For 15 crystals that contain copper, we calculated the densities of states near the Fermi level with LAK as implemented in VASP. Structural relaxation was carried out earlier with a separate method, PBEsol. Unlike the other columns, the mean atomic mass was not calculated but taken from the formula.

```
crystal              mean atomic mass (u)  DOS within 0.2 eV of the Fermi level (states/eV per atom)
Al3Cu2 (R-3m)                       41.61                                                      0.278
Al3Ni2Cu (P4mm)                     43.65                                                      0.351
MgCu2 (cubic Laves)                 50.47                                                      0.413
Co2NiCu2 (R3m)                      60.73                                                      0.597
Al3CuPt (P3m1)                      67.91                                                      0.187
AlNiCuIr (P4mm)                     85.36                                                      0.606
CoCuAgSn (Pmm2)                     87.26                                                      0.328
Co3Cu3Pt2 (P4mm)                    94.70                                                      0.488
InCuSn2 (Pmma)                     103.95                                                      0.396
In2CuAg5 (Pm)                      104.07                                                      0.301
In4CuAuSn4 (C2)                    119.46                                                      0.361
CuAgPdBi (P3m1)                    121.70                                                      0.360
CuAgAuSn (F-43m)                   121.77                                                      0.220
CuAg5Bi2 (Pm)                      127.61                                                      0.293
CuPt (R-3m)                        129.31                                                      0.358
```

- AlNiCuIr shows the highest density of states near the Fermi level, 0.606 states/eV per atom. At the other end, Al3CuPt has the lowest density of states near the Fermi level, 0.187 states/eV per atom.
- No consistent trend connects the density of states near the Fermi level with the mean atomic mass in this table.
- The mean density of states near the Fermi level is 0.518 states/eV per atom among the 3 crystals that contain nickel and 0.332 states/eV per atom among the others.
- Al3Ni2Cu and CuPt match closely in density of states near the Fermi level (0.351 states/eV per atom, 0.358 states/eV per atom) but not in mean atomic mass (43.65 u, 129.31 u).